Effective hole mass and Poisson's ratio computed for crystals that contain zinc

Below you will find 10 crystals that contain zinc, each with its effective hole mass and Poisson's ratio as calculated in SIESTA with WC.

```json
[
  {"crystal": "MgZn2CdO4", "structure": "I-42m", "hole mass (mₑ)": 0.51, "Poisson's ratio": 0.39},
  {"crystal": "MgZnS2", "structure": "P3m1", "hole mass (mₑ)": 0.50, "Poisson's ratio": 0.35},
  {"crystal": "Mg2ZnCdSe4", "structure": "P-42m", "hole mass (mₑ)": 0.34, "Poisson's ratio": 0.36},
  {"crystal": "MgZnCd2O4", "structure": "P-4m2", "hole mass (mₑ)": 0.32, "Poisson's ratio": 0.41},
  {"crystal": "ZnAlPSe", "structure": "R3m", "hole mass (mₑ)": 0.30, "Poisson's ratio": 0.28},
  {"crystal": "MgZn2CdSe4", "structure": "P-42m", "hole mass (mₑ)": 0.28, "Poisson's ratio": 0.34},
  {"crystal": "Zn3CdO4", "structure": "Amm2", "hole mass (mₑ)": 0.26, "Poisson's ratio": 0.41},
  {"crystal": "Zn3CdO4", "structure": "P-43m", "hole mass (mₑ)": 0.25, "Poisson's ratio": 0.39},
  {"crystal": "ZnTe", "structure": "wurtzite", "hole mass (mₑ)": 0.23, "Poisson's ratio": 0.32},
  {"crystal": "ZnHgS2", "structure": "P6_3mc", "hole mass (mₑ)": 0.20, "Poisson's ratio": 0.38}
]
```

Among the 4 crystals that contain oxygen, the Poisson's ratio averages 0.40, while the other crystals average 0.34. Knowing the effective hole mass of a crystal here tells you little about its Poisson's ratio.